## Table of surface energy, density of states near the Fermi level and work function for films that contain molybdenum

For 10 films that contain molybdenum, the table shows the surface energy, density of states near the Fermi level and work function. These were obtained from PBE calculations in SIESTA.

<table>
<tr><th>crystal</th><th>crystal structure</th><th>film</th><th>surface energy (J/m²)</th><th>DOS within 0.2 eV of the Fermi level (states/eV per atom)</th><th>work function (eV)</th></tr>
<tr><td>MoPH(11-20)</td><td>P-6m2</td><td>4.5 Å</td><td>1.625</td><td>0.4</td><td>4.263</td></tr>
<tr><td>W2MoN3(010)</td><td>Cm</td><td>7.2 Å</td><td>2.015</td><td>0.6</td><td>4.219</td></tr>
<tr><td>GaMoSi(0001)</td><td>P3_212</td><td>13.2 Å</td><td>2.019</td><td>0.6</td><td>3.945</td></tr>
<tr><td>MoSO(100)</td><td>Cmmm</td><td>10.4 Å</td><td>0.601</td><td>0.6</td><td>4.962</td></tr>
<tr><td>W3Mo4(001)</td><td>C2/m</td><td>15.7 Å</td><td>3.311</td><td>0.7</td><td>3.340</td></tr>
<tr><td>IrMo(110)</td><td>Pmma</td><td>8.2 Å</td><td>3.353</td><td>1.0</td><td>3.963</td></tr>
<tr><td>NbMo(100)</td><td>Cmmm</td><td>8.1 Å</td><td>3.090</td><td>1.1</td><td>3.190</td></tr>
<tr><td>NbWMo(001)</td><td>Cmcm</td><td>4.6 Å</td><td>2.858</td><td>1.1</td><td>4.088</td></tr>
<tr><td>W2Mo5(001)</td><td>C2/m</td><td>5.2 Å</td><td>3.348</td><td>1.2</td><td>3.326</td></tr>
<tr><td>ZrTaMo(010)</td><td>Cmmm</td><td>20.8 Å</td><td>1.937</td><td>1.3</td><td>3.675</td></tr>
</table>

- As a tendency, the work function is smaller in crystals whose density of states near the Fermi level is higher. This does not hold for every pair.
- NbWMo(001) does not fit the pattern when set beside W3Mo4(001). Its density of states near the Fermi level is higher (1.1 states/eV per atom against 0.7 states/eV per atom). Its work function is larger (4.088 eV against 3.340 eV).
- The density of states near the Fermi level ranges from 0.4 states/eV per atom for MoPH(11-20) to 1.3 states/eV per atom for ZrTaMo(010).